Shear modulus, elastic constant C12, elastic constant C11 and lattice parameter a across crystals of space group P6/mmm that contain silicon

The table lists shear modulus, elastic constant C12, elastic constant C11 and lattice parameter a for 14 crystals of space group P6/mmm that contain silicon, all computed with MACE-MPA-0 in MACE.

```
crystal     shear modulus (GPa)  C12 (GPa)  C11 (GPa)  a (Å)
SrSi2                        17         61      72.03  4.176
LaAg3Si2                     18         83      95.99  5.682
GdAg3Si2                     31         66     117.65  5.599
YAg3Si2                      33         74     135.85  5.564
GdRu3Si2                     61        108     244.72  5.671
NdMn6Si6                     77         91     197.98  5.049
YMn6Si4Ge2                   82         71     208.96  5.069
MgCo6Si6                     91        113     287.55  4.898
VCo6Si6                      99        118     322.34  4.838
ZrFe6Si6                    100        116     305.47  4.885
ZrCo6Si6                    106        131     333.45  4.894
NbCo6Si6                    107        139     359.61  4.859
ZrNi6Si6                    107        105     293.71  4.900
HfCo6Si6                    108        124     338.74  4.892
```

The elastic constant C11 and the elastic constant C12 tend to move together: higher elastic constant C11, higher elastic constant C12. An exception: YMn6Si4Ge2 has a higher elastic constant C11 than LaAg3Si2 (208.96 GPa, 95.99 GPa), and still its elastic constant C12 is lower (71 GPa, 83 GPa). NbCo6Si6 has the highest elastic constant C12 (139 GPa), SrSi2 the lowest (61 GPa). Averaged over the 5 crystals that contain cobalt, the elastic constant C12 is 125 GPa, against 86 GPa for the rest.